The formation energy, mean nearest-neighbour distance, Fermi velocity and density of states near the Fermi level of 10 crystals that contain aluminium were obtained from rSCAN calculations run in VASP, and the results are tabulated here.

| crystal | structure | formation energy (eV/atom) | mean nearest-neighbour distance (Å) | mean Fermi velocity (×10⁵ m/s) | DOS within 0.2 eV of the Fermi level (states/eV per atom) |
|---|---|---|---|---|---|
| Al2Au | antifluorite | −0.4820 | 2.601 | 11.27 | 0.294 |
| Al2Ru | antifluorite | −0.3699 | 2.522 | 7.97 | 0.395 |
| Al2NiCu | Heusler | −0.4609 | 2.513 | 10.67 | 0.218 |
| AlMoN2 | P3m1 | −0.8164 | 1.902 | 2.37 | 0.734 |
| AlInSbN | R3m | −0.1084 | 2.155 | 4.42 | 0.201 |
| LiAl2Ir | Heusler | −0.8109 | 2.597 | 8.14 | 0.371 |
| AlRu | CsCl type | −0.7056 | 2.581 | 5.86 | 0.747 |
| Al2Cu | antifluorite | −0.2099 | 2.480 | 11.88 | 0.269 |
| LiAlAg2 | Heusler | −0.2262 | 2.722 | 12.71 | 0.260 |
| AlWN2 | P3m1 | −0.7907 | 1.890 | 2.43 | 0.653 |

Crystals with a higher formation energy mostly had a lower density of states near the Fermi level. One counterexample was Al2Ru, whose formation energy of −0.3699 eV/atom was higher than that of Al2Au, at −0.4820 eV/atom. Its density of states near the Fermi level, 0.395 states/eV per atom, was nevertheless higher than the 0.294 states/eV per atom found for Al2Au.

For AlMoN2 the formation energy was −0.8164 eV/atom and the density of states near the Fermi level 0.734 states/eV per atom. For LiAl2Ir the formation energy was almost the same, −0.8109 eV/atom, while the density of states near the Fermi level was clearly different, 0.371 states/eV per atom. Of the crystals in the table, AlRu had the highest density of states near the Fermi level, at 0.747 states/eV per atom, and AlInSbN the lowest, at 0.201 states/eV per atom.